### Computed static permittivity and maximum zone-centre phonon frequency without LO shift across crystals that contain oxygen

Here are calculated values for 13 crystals that contain oxygen, covering static permittivity and maximum zone-centre phonon frequency without LO shift, obtained with PBEsol using the unnamed plane-wave code.

```
crystal             static relative permittivity  max. phonon at Γ, no LO shift (cm⁻¹)
Sc2O3 (C2/m)                                  20                                 665.0
ScGaSiGeO7 (P1)                               11                                1045.3
Si3GeO8 (C2/m)                                12                                 897.2
LuVO4 (I4_1/amd)                              12                                 906.7
TaBO4 (I4_1/amd)                              14                                 985.5
V2CdO6 (C2/m)                                 12                                 973.3
HfO2 (Pbca)                                   19                                 784.4
Ba3ZrSn2O9 (P-3m1)                            26                                 770.2
TiO2 (P6_222)                                  8                                 974.7
BaO2 (I4/mmm)                                 16                                 917.3
Y2ScAu3O6 (C2/m)                              14                                 661.3
BaPb3O4 (I4mm)                                18                                 448.7
CeO2 (I4_1/amd)                               21                                 473.9
```

As a rough rule in this table, the maximum zone-centre phonon frequency without LO shift is lower for crystals whose static permittivity is higher, although not every pair follows it. This does not hold for Ba3ZrSn2O9 and BaPb3O4: the static permittivity of Ba3ZrSn2O9 is higher (26 compared with 18), but its maximum zone-centre phonon frequency without LO shift is higher, 770.2 cm⁻¹ against 448.7 cm⁻¹. The same happens with HfO2 and Y2ScAu3O6, where HfO2 has a higher static permittivity of 19 against 14 for Y2ScAu3O6 and still ends up with a higher maximum zone-centre phonon frequency without LO shift, 784.4 cm⁻¹ as opposed to 661.3 cm⁻¹. Of all the entries, ScGaSiGeO7 shows the highest maximum zone-centre phonon frequency without LO shift (1045.3 cm⁻¹) and BaPb3O4 the lowest (448.7 cm⁻¹).